Using r2SCAN in the unnamed code, we calculate the density of states near the Fermi level and maximum atomic spin moment for each of 10 films with (11-20) faces. The table shows the values. The crystal structures come from an earlier relaxation with PBEsol.

| crystal | crystal structure | film | DOS within 0.2 eV of the Fermi level (states/eV per atom) | max. spin moment of an atom (μB) |
|---|---|---|---|---|
| LiFeO2(11-20) | R-3m | 8.4 Å | 0.4 | 3.6 |
| Co2RhRu2(11-20) | R3m | 7.8 Å | 1.2 | 2.1 |
| Na2MnN2(11-20) | P-3m1 | 8.9 Å | 0.3 | 2.7 |
| CoCu2Ru(11-20) | P3m1 | 7.7 Å | 0.7 | 2.1 |
| MnPtSb2(11-20) | – | 8 Å, Pt at the surface | 0.5 | 3.3 |
| CoNiCu4(11-20) | R-3m | 3.8 Å | 0.5 | 1.9 |
| Ta2Nb3VC3(11-20) | – | 9 Å, V at the surface | 0.4 | 1.1 |
| Co3Ru4(11-20) | R-3m | 5.2 Å | 1.1 | 2.0 |
| MnNiSb2(11-20) | – | 8 Å, Ni at the surface | 0.6 | 3.4 |
| CoCu2Ag(11-20) | P-6m2 | 3.9 Å | 0.4 | 2.0 |

For these crystals, the density of states near the Fermi level tells us little about the maximum atomic spin moment: the two show no clear relation.